Crystals that contain gallium: calculated minimum direct gap, effective electron mass and volume per atom

For 10 crystals that contain gallium, the table reports minimum direct gap, effective electron mass and volume per atom as obtained from calculations with PBEsol. These calculations were carried out in the unnamed plane-wave code. Unlike the other columns, the mean atomic mass comes from the formula alone.

| crystal | minimum direct gap (eV) | electron mass (mₑ) | mean atomic mass (u) | volume per atom (Å³) |
|---|---|---|---|---|
| Sc2AlGa2N5 (I-4m2) | 2.19 | 0.33 | 32.6 | 12.3 |
| GaBP2 (Ima2) | 0.51 | 0.34 | 35.6 | 15.6 |
| NbGaO4 (P2/c) | 3.25 | 1.05 | 37.8 | 10.6 |
| LaScGa2O6 (I-42m) | 3.20 | 1.62 | 41.9 | 10.9 |
| Ga5InN6 (R3) | 1.34 | 0.14 | 45.6 | 12.0 |
| GaCl2 (Pnna) | 3.41 | 0.93 | 46.9 | 26.5 |
| SrHfGa2O6 (Imm2) | 3.09 | 0.47 | 50.2 | 11.2 |
| Hf2NbGaO8 (I-4) | 3.30 | 1.50 | 54.0 | 10.6 |
| AlGaIn3P5 (Cm) | 1.12 | 0.10 | 59.6 | 23.2 |
| GaAlAs2 (P-4m2) | 1.07 | 0.07 | 61.6 | 22.8 |

Crystals with a larger effective electron mass tend to have a larger minimum direct gap. One exception concerns LaScGa2O6 and GaCl2. Of the two, LaScGa2O6 has the larger effective electron mass, at 1.62 mₑ compared with 0.93 mₑ. Its minimum direct gap of 3.20 eV is nevertheless smaller than the 3.41 eV found for GaCl2. Of the crystals listed, LaScGa2O6 has the largest effective electron mass, at 1.62 mₑ. The smallest effective electron mass belongs to GaAlAs2, at 0.07 mₑ.